Tabulated defect formation energy and maximum shift of a host atom of copper interstitials

The table below lists the defect formation energy and maximum shift of a host atom of 15 copper interstitials, calculated with PBEsol in the unnamed code.

| crystal | crystal structure | defect | defect formation energy (eV) | max. shift of a host atom (Å) |
|---|---|---|---|---|
| Sc2TiSiO7 | Cm | Cu interstitial, cell of 34 atoms | 3.30 | 0.88 |
| Cd2AsP3 | C2 | Cu interstitial, cell of 25 atoms | 0.96 | 2.60 |
| AlGa3In4N8 | Cm | Cu interstitial, cell of 33 atoms | 3.47 | 0.70 |
| ThCu2Si2 | I4/mmm | Cu interstitial, cell of 26 atoms | 3.31 | 0.39 |
| KMgP | Cmme | Cu interstitial, −4.5% biaxial strain in the (110) plane, cell of 25 atoms | 2.69 | 0.51 |
| Th2Cu | I4/mcm | Cu interstitial, cell of 25 atoms | 1.81 | 0.76 |
| Ga2AsP | Pm | Cu interstitial, cell of 25 atoms | 1.84 | 0.06 |
| Ge2BiSb3Te8 | P1 | Cu interstitial, cell of 29 atoms | 0.47 | 0.50 |
| Ba2NbFeO6 | P4/mmm | Cu interstitial, cell of 31 atoms | 4.04 | 0.46 |
| Si4SnC5 | Cm | Cu interstitial, cell of 31 atoms | 4.54 | 0.22 |
| LaOF | R-3m | Cu interstitial, cell of 25 atoms | 4.24 | 0.09 |
| ZrHf2TiO8 | P-42m | Cu interstitial, cell of 49 atoms | 4.64 | 0.13 |
| Y2CS | R-3m | Cu interstitial, cell of 29 atoms | 2.03 | 0.23 |
| BaSrCd4P4 | C2/m | Cu interstitial, cell of 31 atoms | 1.61 | 0.20 |
| Si9GeSn2 | P31m | Cu interstitial, cell of 37 atoms | 0.98 | 0.05 |

The values in the table reveal no clear connection between maximum shift of a host atom and defect formation energy. Among these crystals, the Cu interstitial in Cd2AsP3 has the largest maximum shift of a host atom, at 2.60 Å, and the Cu interstitial in Si9GeSn2 the smallest, at 0.05 Å. The defects are neutral, and their energies refer to atoms exchanged with the pure elements.